Values of mean nearest-neighbour distance and band gap in sheets that contain arsenic

The table covers 6 sheets that contain arsenic. Their mean nearest-neighbour distance and band gap were obtained from calculations with LDA in CP2K 2026.2.

```
crystal	form	mean nearest-neighbour distance (Å)	band gap (eV)
SbAsTe2Se	single layer	2.824	0.3
AsTeCl	single layer	2.699	1.9
ZrAsBr	parallel, As over As	2.654	1.0
MoAsBr	single layer	2.557	0.7
ZrTiAs2Br2	single layer	2.543	0.0
Si6As5P	single layer	2.320	1.7
```

AsTeCl has the largest band gap in the table (1.9 eV), and ZrTiAs2Br2 has the smallest band gap (0.0 eV). No systematic dependence of the mean nearest-neighbour distance on the band gap is apparent.